Calculated values of formation energy, lattice parameter a and density are tabulated for 10 crystals with the half-Heusler structure that contain germanium. The method is PET-OMAD-S and the program UPET 0.3.1.

\begin{tabular}{lrrr}
\hline
crystal & formation energy (eV/atom) & a (Å) & density (g/cm³) \\
\hline
NbRhGe & -0.598 & 5.91 & 8.66 \\
LiGaGe & -0.292 & 5.94 & 4.74 \\
LiAlGe & -0.298 & 5.96 & 3.35 \\
ZrPdGe & -0.823 & 6.09 & 7.94 \\
LiInGe & -0.261 & 6.29 & 5.19 \\
MgCdGe & -0.119 & 6.38 & 5.35 \\
InAuGe & 0.090 & 6.40 & 9.75 \\
LiTlGe & -0.100 & 6.42 & 7.14 \\
MgInGe & -0.006 & 6.60 & 4.88 \\
InCdGe & 0.130 & 6.66 & 6.76 \\
\hline
\end{tabular}

Where the formation energy is higher, the lattice parameter a is mostly larger too. Compare LiGaGe with ZrPdGe: the formation energy is -0.292 eV/atom and -0.823 eV/atom respectively, so LiGaGe has the higher formation energy, yet its lattice parameter a is smaller (5.94 Å against 6.09 Å).